### Ionisation energy, band gap and electron affinity of films with (100) faces

In this section we compare 15 films with (100) faces. With HSE06@PBE in GPAW, we calculate their ionisation energy, band gap and electron affinity, which the table lists. We first relax all structures with PBEsol and then carry out the calculations on them.

| crystal | crystal structure | film | ionisation energy (eV) | band gap (eV) | electron affinity (eV) |
|---|---|---|---|---|---|
| GaPO4(100) | I-4 | 9.9 Å | 9.87 | 5.1 | 4.7 |
| GeO2(100) | Pbcn | 8.7 Å | 9.76 | 3.4 | 6.3 |
| MgAs2O6(100) | P4_2/mnm | 8.9 Å | 9.60 | 3.4 | 6.1 |
| NbGaO4(100) | C2/m | 17.9 Å | 8.94 | 5.4 | 3.6 |
| AlGaO3(100) | C2/m | 11.7 Å | 8.16 | 5.0 | 3.2 |
| CsSrBr3(100) | Pnma | 12.6 Å | 7.50 | 5.3 | 2.2 |
| ZrO2(100) | – | 9 Å, Zr at the surface | 6.27 | 4.9 | 1.4 |
| Al3In2P5(100) | Imm2 | 4.0 Å | 6.26 | 2.8 | 3.5 |
| Zn2HgSe3(100) | Imm2 | 4.1 Å | 6.24 | 2.8 | 3.5 |
| NaInTeSe(100) | C2/m | 12.0 Å | 6.21 | 2.4 | 3.8 |
| AgAuS(100) | Cmcm | 8.9 Å | 6.01 | 1.8 | 4.2 |
| AlGa2P3(100) | I-4m2 | 7.7 Å | 5.96 | 2.0 | 4.0 |
| Ga2InP3(100) | I-4m2 | 5.9 Å | 5.61 | 0.9 | 4.7 |
| GaIn2P3(100) | I-4m2 | 6.1 Å | 5.57 | 1.0 | 4.6 |
| Si5Ge(100) | I-4m2 | 5.8 Å, H-capped | 5.19 | 2.2 | 3.0 |

Crystals with a higher ionisation energy tend to have a larger band gap as well. Compared with CsSrBr3(100), GeO2(100) goes against the trend. It has a higher ionisation energy, 9.76 eV instead of 7.50 eV, and still its band gap of 3.4 eV is smaller than the 5.3 eV of CsSrBr3(100).

NbGaO4(100) has the largest band gap in the table (5.4 eV), and Ga2InP3(100) has the smallest band gap (0.9 eV). The ionisation energy is almost the same for ZrO2(100) (6.27 eV) and NaInTeSe(100) (6.21 eV). Their band gaps, 4.9 eV and 2.4 eV, are clearly different.